## Lattice parameter a and minimum direct gap of crystals of space group P-6m2 that contain selenium

The lattice parameter a and minimum direct gap of 8 crystals of space group P-6m2 that contain selenium are shown below. They were computed with the unnamed plane-wave code at the PBE+D3(BJ) level.

```
crystal    a (Å)  minimum direct gap (eV)
Mo2Se3S     3.24                    0.903
WMo3Se8     3.28                    1.366
W3MoSe8     3.28                    1.290
MoTeSe      3.38                    0.670
WTeSe       3.38                    0.726
WMoTe2Se2   3.39                    0.532
GaSe        3.77                    0.804
GaInSeS     3.81                    0.602
```

The smallest lattice parameter a is found for Mo2Se3S, with 3.24 Å. The largest is found for GaInSeS, with 3.81 Å. Crystals with a larger lattice parameter a mostly have a smaller minimum direct gap.

The tendency does not hold for GaSe and MoTeSe. The lattice parameter a of GaSe is larger: 3.77 Å against 3.38 Å. But its minimum direct gap is larger: 0.804 eV against 0.670 eV. The table holds 5 crystals that contain molybdenum. The mean lattice parameter a is 3.31 Å for these and 3.65 Å for the rest.